Calculations with PBEsol, run in VASP, provide the density of states near the Fermi level, density and volume per atom of the 11 crystals of two elements listed below. The mean atomic mass is not a result of the calculations but follows directly from the chemical formula.

```
crystal           DOS within 0.2 eV of the Fermi level (states/eV per atom)  density (g/cm³)  volume per atom (Å³)  mean atomic mass (u)
ZrC (P6_3/mmc)                                                          0.1             5.69                15.073                  51.6
ScCu (CsCl type)                                                        0.7             5.43                16.598                  54.3
CoCu (Amm2)                                                             0.8             9.36                10.867                  61.2
VGe2 (P6_422)                                                           0.6             7.63                14.224                  65.4
Zr3Al (P6_3/mmc)                                                        0.8             6.12                20.401                  75.2
OsS2 (rutile)                                                           0.3             8.22                17.127                  84.8
Cr3Ir (Pm-3n)                                                           1.5            11.95                12.095                  87.1
AuH (wurtzite)                                                          0.1            14.23                11.552                  99.0
TlH (rock salt)                                                         0.3            10.10                16.888                 102.7
WMo3 (Pmma)                                                             0.6            12.67                15.453                 117.9
TaIr2 (P6_422)                                                          0.9            20.29                15.421                 188.5
```

Knowing the density of states near the Fermi level of a crystal in the table gives little indication of its density.